This table holds calculated values of the distance to the site's neighbours and change in volume per atom for 11 point defects in crystals that contain silver. The calculations were done in the unnamed code at the HSE06 level.

| crystal | crystal structure | defect | mean distance to neighbours (Å) | change in volume (%) |
|---|---|---|---|---|
| Ag2HgSiTe2Se2 | C2 | Al-doped, cell of 32 atoms | 2.599 | -0.60 |
| AgCSN | Pnnm | 25% Se | 1.814 | 2.77 |
| Ag2Au7 | P-31m | Zn-doped, cell of 27 atoms | 2.879 | -0.42 |
| BaAg2Ge2 | I4/mmm | 10% Ga | 2.680 | 0.22 |
| Ag | P6_3/mmc | Sn-doped, cell of 36 atoms | 2.962 | 0.48 |
| SrAgBiSe3 | P2_1/m | Hf-doped, cell of 24 atoms | 2.739 | -2.34 |
| AgPtBi2 | P-3m1 | Si-doped, cell of 36 atoms | 2.584 | -2.01 |
| AgBF5 | P4/n | 5% O | 1.923 | -1.41 |
| AgAu3 | I4/mmm | Li-doped, cell of 32 atoms | 2.883 | -0.62 |
| InAgSe2 | R-3m | Al-doped, cell of 28 atoms | 2.599 | -1.59 |
| AlAgO2 | Pna2_1 | Ga-doped, cell of 32 atoms | 1.838 | 0.84 |

The distance to the site's neighbours ranges from 1.814 Å for AgCSN with 25% Se up to 2.962 Å for Sn-doped Ag. In this table, the change in volume per atom and the distance to the site's neighbours show no clear relation to each other.